We have now calculated the maximum atomic spin moment and change in volume per atom for 12 point defects in crystals that contain silicon, using HSE06 in the unnamed code, and the results are collected in the table.

```
crystal	crystal structure	defect	max. spin moment of an atom (μB)	change in volume (%)
WSi2	I4/mmm	5.56% Fe	3.515	0.567
BaSi2	Pnma	6.25% Cl	0.121	0.742
Si3N4	P6_3/m	Mn-doped, cell of 42 atoms	2.540	1.016
Cu2HgSiTe4	I-42m	Bi-doped, cell of 40 atoms	0.281	1.416
Y2Si2O7	P2_1/m	Bi-doped, cell of 44 atoms	0.240	2.062
SiC	P6_3mc	Re-doped, cell of 32 atoms	0.569	2.159
FeCo2Si	Heusler	Sn-doped, cell of 32 atoms	3.332	2.626
BeSiN2	Pna2_1	Se-doped, cell of 64 atoms	0.106	2.783
ZrSiO4	I4_1/amd	Bi-doped, cell of 48 atoms	0.175	3.660
HfSiO4	I4_1/amd	Ba-doped, cell of 48 atoms	0.232	3.981
SiO2	I-42d	Br-doped, cell of 24 atoms	0.085	7.279
MgSiN2	Pna2_1	12.5% Se	0.078	12.065
```

The maximum atomic spin moment is largest for WSi2 with 5.56% Fe and smallest for MgSiN2 with 12.5% Se, with values of 3.515 μB and 0.078 μB. Where the change in volume per atom is larger, the maximum atomic spin moment is usually smaller. Compare Sn-doped FeCo2Si with BaSi2 with 6.25% Cl. The change in volume per atom is larger for Sn-doped FeCo2Si (2.626 % against 0.742 %), but the maximum atomic spin moment of Sn-doped FeCo2Si is larger (3.332 μB against 0.121 μB).